Sheets that contain selenium: ionisation energy and band gap

This screening covers 14 sheets that contain selenium. For each crystal, the ionisation energy and band gap were computed at the LDA level using PySCF. Before these calculations, all structures had been relaxed with rev-vdW-DF2.

| crystal | form | ionisation energy (eV) | band gap (eV) |
|---|---|---|---|
| Sn4TeSe2S | 2 layers | 4.40 | 0.388 |
| Sb4Te3Se3 | single layer | 5.07 | 0.484 |
| Ge2Sb2Se5 | single layer | 5.39 | 0.566 |
| Ge2TeSe | single layer | 4.43 | 0.577 |
| GeSe | 4 layers | 4.69 | 0.781 |
| PtSnSe2S2 | single layer | 5.57 | 0.792 |
| PdPtSe2S2 | 2 layers | 5.13 | 0.821 |
| SnSe | single layer | 4.67 | 0.880 |
| PtSn3Se8 | single layer | 6.05 | 0.894 |
| MoSe2 | 4 layers | 5.11 | 0.929 |
| PbSe | 2 layers | 4.75 | 0.959 |
| Sn2SeS | single layer | 4.82 | 1.071 |
| Ge2SeS | single layer | 5.09 | 1.222 |
| WSe2 | parallel, Se over Se | 5.11 | 1.474 |

The band gap of WSe2 is the largest in this set, at 1.474 eV. At the other end, Sn4TeSe2S has a band gap of 0.388 eV. Within this set, the band gap does not follow the ionisation energy in any evident way. The ionisation energy of PdPtSe2S2 (5.13 eV) is close to that of WSe2 (5.11 eV). The band gap, however, is 0.821 eV for PdPtSe2S2 and 1.474 eV for WSe2. 3 crystals in the table contain tellurium. Their mean band gap is 0.483 eV. The remaining crystals average 0.944 eV.